Here we collect the minimum direct gap, formation energy, volume per atom and density of 6 crystals that contain selenium. The values come from calculations with PBE, run in Quantum ESPRESSO.

```
crystal        structure  minimum direct gap (eV)  formation energy (eV/atom)  volume per atom (Å³)  density (g/cm³)
Zn2SeS              P3m1                    1.394                     -0.7438                21.784             4.61
Mg2Cd2Te2SeS        Pmm2                    1.076                     -0.7933                30.623             4.34
Mg3Zn3TeSe3S2       P31m                    1.623                     -0.9624                24.998             3.86
K8SeS3             Pm-3m                    2.274                     -1.0809                35.248             1.92
Ca2SeSO6          Pmn2_1                    4.345                     -1.9882                14.637             3.26
Lu4ZrSe4O4          C2/m                    0.716                     -2.7143                18.759             7.97
```

In most cases, a higher density comes with a smaller minimum direct gap. Zn2SeS and Mg2Cd2Te2SeS break the pattern. The density is 4.61 g/cm³ for Zn2SeS and 4.34 g/cm³ for Mg2Cd2Te2SeS. The minimum direct gap is 1.394 eV for Zn2SeS and 1.076 eV for Mg2Cd2Te2SeS, so that of Zn2SeS is larger.

Volumes from PBE are usually slightly larger than measured ones, so densities are slightly too low. Calculations of this kind cannot tell whether each crystal can be made. Some of them are known only on paper.